This table holds calculated density of states near the Fermi level and net spin moment per atom for 14 crystals of three elements. The method was r2SCAN, and the program was VASP 6.6.1. The input structures had been relaxed with PBE first.

| crystal | DOS within 0.2 eV of the Fermi level (states/eV per atom) | net moment per atom (μB) |
|---|---|---|
| MnFe2Co (P4mm) | 0.887 | 2.519 |
| MnFe2Co (R3m) | 0.696 | 2.509 |
| MnFe5Co4 (P4/mmm) | 0.400 | 2.436 |
| GdCo2Ge2 (I4/mmm) | 0.595 | 1.451 |
| Fe2Ni3Pt3 (P-4m2) | 0.600 | 1.286 |
| LaFe3Sn2 (P6/mmm) | 0.680 | 1.156 |
| Mn3CrGe4 (R3) | 0.436 | 1.149 |
| TaNbCo4 (F-43m) | 0.729 | 1.060 |
| MnAlNi6 (P4/mmm) | 0.549 | 0.809 |
| CoCuRu2 (P-6m2) | 0.820 | 0.382 |
| PrLuSn6 (P4/mmm) | 0.699 | 0.326 |
| Co2SiGe (Pmn2_1) | 0.275 | 0.257 |
| Ba2CuS3 (P-6) | 0.476 | 0.168 |
| TiTaAl4 (F222) | 0.803 | 0.166 |

The density of states near the Fermi level is highest for MnFe2Co (P4mm) and lowest for Co2SiGe. The two values are 0.887 states/eV per atom and 0.275 states/eV per atom. Plotted against the density of states near the Fermi level, the net spin moment per atom shows no clear pattern. Mean density of states near the Fermi level: 0.435 states/eV per atom for the 3 crystals that contain germanium, 0.667 states/eV per atom for the others.